The table below lists maximum atomic spin moment and volume per atom for 12 crystals of space group R3m. All values were calculated with PBEsol in the unnamed plane-wave code.

<table>
<tr><th>crystal</th><th>max. spin moment of an atom (μB)</th><th>volume per atom (Å³)</th></tr>
<tr><td>HfTi2Cr2N5</td><td>2.053</td><td>9.424</td></tr>
<tr><td>NiPd2Pt</td><td>0.799</td><td>13.754</td></tr>
<tr><td>TiNbAl2Co8</td><td>1.023</td><td>11.819</td></tr>
<tr><td>Ta3AlCo8</td><td>0.329</td><td>12.003</td></tr>
<tr><td>MnNiSeS</td><td>3.230</td><td>14.660</td></tr>
<tr><td>Fe3PO7</td><td>3.695</td><td>11.753</td></tr>
<tr><td>CoRu3Mo3</td><td>0.796</td><td>13.830</td></tr>
<tr><td>Ni3Ag4Rh</td><td>0.614</td><td>13.966</td></tr>
<tr><td>Co2RhRu2</td><td>1.385</td><td>12.277</td></tr>
<tr><td>LaTbFeCo3</td><td>5.813</td><td>14.880</td></tr>
<tr><td>CoNi3Ag4</td><td>1.793</td><td>13.646</td></tr>
<tr><td>Co2Cu4Pt</td><td>1.743</td><td>11.857</td></tr>
</table>

No clear link between the maximum atomic spin moment and the volume per atom appears in these results. The volume per atom ranges from 9.424 Å³ for HfTi2Cr2N5 to 14.880 Å³ for LaTbFeCo3. Mean volume per atom: 14.006 Å³ for the 4 crystals that contain nickel, 12.230 Å³ for the rest.